Calculations with PBEsol in VASP give the density and mean nearest-neighbour distance shown here. The set holds 15 crystals of space group I-4m2. Mean atomic mass needs no calculation. The formula alone gives it.

| crystal | density (g/cm³) | mean atomic mass (u) | mean nearest-neighbour distance (Å) |
|---|---|---|---|
| BeHg2Te2Se | 7.3 | 124 | 2.57 |
| NaLiBi2Te4 | 6.6 | 120 | 3.09 |
| ZnHg2SeS2 | 6.9 | 102 | 2.47 |
| SmFeNiSn2 | 8.2 | 100 | 2.68 |
| TaCoNiSi2 | 9.4 | 71 | 2.33 |
| In3P2N | 5.4 | 70 | 2.38 |
| ZrCoRuSi2 | 7.1 | 61 | 2.42 |
| HfNbO4 | 6.9 | 56 | 2.04 |
| Ga2InN3 | 6.5 | 49 | 1.99 |
| MnCoCu2O4 | 6.8 | 38 | 1.98 |
| TiSiSn2O8 | 5.4 | 37 | 1.78 |
| Ti4CN | 4.7 | 36 | 2.06 |
| LaYP2O8 | 4.5 | 35 | 1.69 |
| LuScP2O8 | 5.2 | 34 | 1.66 |
| ZrNbSi2O8 | 4.7 | 31 | 1.71 |

In most cases, the density is higher when the mean atomic mass is higher. This is a tendency, not a law. Not every crystal fits. NaLiBi2Te4 has a higher mean atomic mass than ZrCoRuSi2 (120 u against 61 u), but a lower density (6.6 g/cm³ against 7.1 g/cm³). Although its atoms are heavier, NaLiBi2Te4 is less dense than ZrCoRuSi2. The reason lies in the volumes. Each atom in NaLiBi2Te4 takes up 30.23 Å³, each in ZrCoRuSi2 only 14.28 Å³. Dividing mean atomic mass by volume per atom gives the density. Of the crystals listed, 3 contain cobalt. On average their density is 7.8 g/cm³, against 6.0 g/cm³ for the rest. A similar mean atomic mass does not mean a similar density. TaCoNiSi2 and In3P2N show this: 71 u and 70 u, but 9.4 g/cm³ and 5.4 g/cm³.